Listed below are 17 point defects in crystals that contain selenium with their defect formation energy and outward shift of the neighbours, each worked out in UPET with PET-MAD-S 1.6+D3(BJ).

| crystal | crystal structure | defect | defect formation energy (eV) | mean outward shift of neighbours (Å) |
|---|---|---|---|---|
| Bi3Sb3Te8Se | Cm | Se-on-Te antisite (site 1 of 8), cell of 30 atoms | -0.2 | -0.038 |
| Sn2SeS3 | Imm2 | S-on-Se antisite, cell of 24 atoms | -0.3 | -0.017 |
| CsRbTeSe4 | Cm | Te-on-Se antisite (site 2 of 2), cell of 28 atoms | 0.2 | 0.099 |
| HfSn3SeS7 | P3m1 | Se-on-S antisite (site 4 of 7), cell of 36 atoms | 0.3 | 0.029 |
| Mo4Se3S5 | Pm | Se-on-S antisite (site 4 of 5), cell of 24 atoms | 0.5 | 0.031 |
| GeSn2Se6 | P-31m | Sn-on-Se antisite, cell of 27 atoms | 0.7 | 0.257 |
| MoSeS | P-6m2 | Se-on-Mo antisite (next to 6 S), cell of 24 atoms | 5.9 | 0.107 |
| BiSeI | Pnma | I vacancy, cell of 23 atoms | 1.9 | 0.129 |
| W2Se3S | Pmn2_1 | W vacancy (next to 3 S and 3 Se), cell of 23 atoms | 4.7 | 0.041 |
| Sn3SeS5 | P3m1 | Sn vacancy (site 2 of 3), cell of 35 atoms | 3.8 | 0.025 |
| Sb2Se3 | Pnma | Se vacancy (3-fold site), cell of 39 atoms | 2.0 | -0.237 |
| CdHgSeS | P3m1 | Hg vacancy, cell of 35 atoms | 2.0 | -0.290 |
| Zr2Sn2Se5S3 | Cm | S-on-Se antisite (site 1 of 5), cell of 24 atoms | -0.2 | -0.014 |
| Al2SeS | R3m | Se-on-S antisite, cell of 28 atoms | 0.5 | 0.050 |
| Ga3InTeSe3 | P1 | Se vacancy (site 6 of 6), cell of 31 atoms | 2.5 | -0.326 |
| K2Se | antifluorite | Se vacancy, cell of 23 atoms | 4.8 | 0.075 |
| Bi3SbTe5Se | Cm | Bi vacancy (site 2 of 3), cell of 29 atoms | 2.0 | -0.002 |

In this table, the outward shift of the neighbours and the defect formation energy show no clear relation to each other.

All defects here are neutral. Their energies refer to atoms exchanged with the pure elements.